## A look at longitudinal speed of sound, formation energy and transverse speed of sound in crystals of three elements

Here are 10 crystals of three elements, each with its longitudinal speed of sound, formation energy and transverse speed of sound. The numbers come from calculations with SevenNet-l3i5, run in SevenNet 0.13.0.

| crystal | structure | longitudinal speed of sound (km/s) | formation energy (eV/atom) | transverse speed of sound (km/s) |
|---|---|---|---|---|
| AlNi5As | P4/mmm | 5.794 | −0.37 | 2.71 |
| MgZn5O6 | P31m | 6.016 | −1.64 | 2.83 |
| ZrTaN2 | P-6 | 6.379 | −1.33 | 3.22 |
| NbNi2Rh | P4/mmm | 5.661 | −0.33 | 2.50 |
| Hg4TeSe3 | Cmmm | 2.806 | −0.04 | 1.24 |
| Si6GeSn5 | P31m | 4.459 | 0.18 | 2.49 |
| AlIn3O6 | R3 | 6.325 | −1.88 | 3.32 |
| Hf3C2N | I4/mmm | 5.992 | −1.32 | 3.48 |
| VCd2Ge | P4/mmm | 3.203 | 0.23 | 1.13 |
| Ba4CaO5 | I4/m | 4.682 | −2.54 | 2.62 |

The formation energy spans a range from −2.54 eV/atom for Ba4CaO5 to 0.23 eV/atom for VCd2Ge. Crystals with a higher formation energy tend to have a lower transverse speed of sound. Hf3C2N and Ba4CaO5 break the pattern. The formation energy of Hf3C2N, −1.32 eV/atom, is higher than the −2.54 eV/atom of Ba4CaO5. Even so, its transverse speed of sound is higher: 3.48 km/s against 2.62 km/s. Split the table in two. The 3 crystals that contain oxygen average −2.02 eV/atom in formation energy, and the remaining ones average −0.43 eV/atom.